# Crystals of space group Cc that contain phosphorus: formation energy and band gap

Listed here are 14 crystals of space group Cc that contain phosphorus together with their formation energy and band gap. The values come from PBE calculations run in VASP. Mean atomic masses are derived from the formulas and are not outputs of the calculations.

```
crystal   mean atomic mass (u)  formation energy (eV/atom)  band gap (eV)
ZnSnAsP                     72                     −0.1926          0.207
GaIn2P3                     65                     −0.2778          0.783
Ga3P2N                      48                     −0.3225          0.896
Ga3As2P                     65                     −0.3681          0.615
AlGaInP3                    51                     −0.4188          1.563
Al3SbP2                     44                     −0.4354          1.222
Al4As3P                     45                     −0.5191          1.470
LiPSe2                      49                     −0.5247          0.872
Al3As2P                     44                     −0.5322          1.498
Al2GaP3                     36                     −0.5594          1.657
Nb4AsP3                     67                     −0.9386          0.000
InP3O9                      27                     −2.0811          4.373
GaP3O9                      24                     −2.0943          4.815
AlP3O9                      20                     −2.3529          5.609
```

The largest band gap in the table belongs to AlP3O9, at 5.609 eV, and the smallest to Nb4AsP3, at 0.000 eV. Crystals with a larger band gap tend to have a lower mean atomic mass. The trend does not hold for AlGaInP3 and Al3SbP2. Although AlGaInP3 has a larger band gap (1.563 eV versus 1.222 eV), its mean atomic mass is higher, at 51 u compared with 44 u. Replacing one element by the next in its group lowers the band gap every time in this series: AlP3O9 5.609 eV, GaP3O9 4.815 eV, InP3O9 4.373 eV.